## Computed effective electron mass and volume per atom across crystals that contain nitrogen

Calculations with PBE in CP2K provided the effective electron mass and volume per atom of 18 crystals that contain nitrogen, which are summarized in the table below.

```json
[
  {"crystal": "InBN2", "structure": "R-3m", "electron mass (mₑ)": 0.824, "volume per atom (Å³)": 9.235},
  {"crystal": "SiGe5N8", "structure": "R-3m", "electron mass (mₑ)": 0.400, "volume per atom (Å³)": 10.081},
  {"crystal": "ScGa6InN8", "structure": "R-3m", "electron mass (mₑ)": 0.245, "volume per atom (Å³)": 10.476},
  {"crystal": "Ga2B3P2N3", "structure": "Cm", "electron mass (mₑ)": 0.404, "volume per atom (Å³)": 10.552},
  {"crystal": "Sc2AlN3", "structure": "C2/m", "electron mass (mₑ)": 0.294, "volume per atom (Å³)": 10.591},
  {"crystal": "InBN2", "structure": "P3m1", "electron mass (mₑ)": 0.156, "volume per atom (Å³)": 10.866},
  {"crystal": "AlGa2N3", "structure": "P3m1", "electron mass (mₑ)": 0.190, "volume per atom (Å³)": 11.486},
  {"crystal": "Ga3B3AsN5", "structure": "Cm", "electron mass (mₑ)": 0.352, "volume per atom (Å³)": 11.622},
  {"crystal": "Ge3N4", "structure": "I-43d", "electron mass (mₑ)": 0.201, "volume per atom (Å³)": 11.715},
  {"crystal": "ScInN2", "structure": "C2/m", "electron mass (mₑ)": 0.175, "volume per atom (Å³)": 12.388},
  {"crystal": "ScAlN2", "structure": "P-4m2", "electron mass (mₑ)": 0.642, "volume per atom (Å³)": 12.527},
  {"crystal": "Sc2AlGaN4", "structure": "Pm", "electron mass (mₑ)": 0.341, "volume per atom (Å³)": 12.788},
  {"crystal": "Li4NCl", "structure": "R-3m", "electron mass (mₑ)": 0.397, "volume per atom (Å³)": 12.840},
  {"crystal": "InAlN2", "structure": "Pmn2_1", "electron mass (mₑ)": 0.169, "volume per atom (Å³)": 13.186},
  {"crystal": "Y3ScGaInN6", "structure": "Cm", "electron mass (mₑ)": 0.318, "volume per atom (Å³)": 13.344},
  {"crystal": "ScGaInN3", "structure": "Pm", "electron mass (mₑ)": 0.201, "volume per atom (Å³)": 14.256},
  {"crystal": "Hf2GeN4", "structure": "Pm", "electron mass (mₑ)": 0.416, "volume per atom (Å³)": 15.048},
  {"crystal": "Ca2ZnN2", "structure": "I4/mmm", "electron mass (mₑ)": 1.263, "volume per atom (Å³)": 16.461}
]
```

No clear connection between the effective electron mass and the volume per atom can be seen in these data.